# Calculated density, mean nearest-neighbour distance, band gap and formation energy of crystals that contain sodium

Consider the following 8 crystals that contain sodium. Their density, mean nearest-neighbour distance, band gap and formation energy were calculated using VASP at the PBEsol level, and the results are given in the table.

| crystal | density (g/cm³) | mean nearest-neighbour distance (Å) | band gap (eV) | formation energy (eV/atom) |
|---|---|---|---|---|
| NaHg2 (cubic Laves) | 9.34 | 3.16 | 0.0 | -0.185 |
| NaLi2O3 (Amm2) | 2.34 | 1.81 | 1.9 | -1.290 |
| NaAg7O4 (R-3m) | 6.64 | 2.04 | 0.7 | -0.234 |
| NaAgBi2O6 (R3) | 7.42 | 2.17 | 0.0 | -0.942 |
| NaClO3 (P2_13) | 2.51 | 1.68 | 5.6 | -0.785 |
| NaLi2Bi (Heusler) | 4.92 | 3.00 | 0.4 | -0.520 |
| Na2NiO2 (P2_1/m) | 3.77 | 2.05 | 0.5 | -1.208 |
| Na3LiGe8N12 (Cm) | 4.76 | 1.90 | 2.6 | -0.373 |

No crystal in the table exceeds the formation energy of NaHg2, which is -0.185 eV/atom, and none falls below that of NaLi2O3, which is -1.290 eV/atom. As a general tendency, where the density is higher, the formation energy is higher too.

Compare NaAgBi2O6 with Na3LiGe8N12. The density of NaAgBi2O6 is higher (7.42 g/cm³ against 4.76 g/cm³), while its formation energy is lower (-0.942 eV/atom against -0.373 eV/atom). Splitting the table, the mean formation energy is -0.892 eV/atom for the 5 crystals that contain oxygen and -0.359 eV/atom for the remaining ones.